## Point defects in crystals that contain hafnium and their calculated distance to the site's neighbours, density of states near the Fermi level and change in volume per atom

Each of the 11 point defects in crystals that contain hafnium in the table was calculated with PBEsol in the unnamed code, and the rows give the resulting distance to the site's neighbours, density of states near the Fermi level and change in volume per atom.

```
crystal     crystal structure                                           defect  mean distance to neighbours (Å)  DOS within 0.4 eV of the Fermi level (states/eV per atom)  change in volume (%)
YZrHf2                   Pmm2                                          6.25% W                            3.163                                                       0.99                 -1.16
Hf5Si3               P6_3/mcm                       Ga-doped, cell of 32 atoms                            2.885                                                       0.48                  0.47
HfTiGa4                 I-4m2                       Hg-doped, cell of 24 atoms                            2.857                                                       0.37                  1.49
HfNi2             cubic Laves                       Ti-doped, cell of 24 atoms                            2.828                                                       0.83                 -1.09
ZrHfTi2Si8                 Cm                                           25% Ta                            2.687                                                       0.33                  0.50
Hf4Co7Ge6               Im-3m                       Ni-doped, cell of 34 atoms                            2.482                                                       0.54                  0.43
ZrHf7CN7                   Cm                       Cl-doped, cell of 32 atoms                            2.455                                                       0.25                  2.82
ZrHfCN                    R3m                                         6.25% Pb                            2.440                                                       0.18                  1.07
ZrHfN2                 P4/mmm  6.25% Pb, +1% biaxial strain in the (001) plane                            2.401                                                       0.32                  0.46
ZrHf6C4N3                 R3m                                          8.33% B                            2.320                                                       0.21                  0.48
Hf8CN4                   R-3m                       Zr-doped, cell of 52 atoms                            2.262                                                       0.43                  0.14
```

The density of states near the Fermi level spans from 0.18 states/eV per atom for ZrHfCN with 6.25% Pb to 0.99 states/eV per atom for YZrHf2 with 6.25% W. The change in volume per atom and the density of states near the Fermi level move mostly in opposite directions: a larger change in volume per atom usually goes with a lower density of states near the Fermi level. Compare Hg-doped HfTiGa4 with ZrHf6C4N3 with 8.33% B: although Hg-doped HfTiGa4 has the larger change in volume per atom, 1.49 % as opposed to 0.48 %, its density of states near the Fermi level (0.37 states/eV per atom) is higher than that of ZrHf6C4N3 with 8.33% B (0.21 states/eV per atom). Averaged over the 5 crystals that contain nitrogen, the density of states near the Fermi level is 0.28 states/eV per atom, and over the remaining ones it is 0.59 states/eV per atom.